A comparison of Fermi velocity and density across crystals that contain molybdenum

The table below lists the Fermi velocity and density of 14 crystals that contain molybdenum, as calculated with PBEsol in Quantum ESPRESSO.

```
crystal  structure  mean Fermi velocity (×10⁵ m/s)  density (g/cm³)
TiAl2Mo       Pmmm                             4.0            5.387
ZrMoP2       P-6m2                             2.7            6.510
Ti2NiMo     P4/mmm                             2.9            7.307
Ti2NiMo    Heusler                             3.5            7.402
AlFe2Mo    Heusler                             1.9            8.081
ZrMoN2      P4/mmm                             5.1            8.275
MoSb     NiAs type                             3.9            8.675
TiCo2Mo       Cmmm                             3.4            8.710
CoNiMo        P3m1                             3.1            9.742
RuMo       WC type                             5.1           11.425
Nb2WMo        Cmmm                             7.0           11.810
TaMo3       P4/mmm                             6.8           12.319
WMoC2         Pmm2                             5.0           12.341
TaMo2         Fmmm                             7.8           12.888
```

As a rule, though with some exceptions, the crystals with a higher Fermi velocity are also those with a higher density. TiAl2Mo departs from this trend. Its Fermi velocity is higher than that of AlFe2Mo (4.0 ×10⁵ m/s against 1.9 ×10⁵ m/s), yet its density is lower (5.387 g/cm³ against 8.081 g/cm³). A similar exception is presented by ZrMoN2 and CoNiMo. Of the two, ZrMoN2 has the higher Fermi velocity (5.1 ×10⁵ m/s and 3.1 ×10⁵ m/s, respectively), while its density of 8.275 g/cm³ is nonetheless lower than the value of 9.742 g/cm³ obtained for CoNiMo. For ZrMoN2 and WMoC2 the Fermi velocity is practically the same (5.1 ×10⁵ m/s and 5.0 ×10⁵ m/s), whereas the density is not (8.275 g/cm³ and 12.341 g/cm³).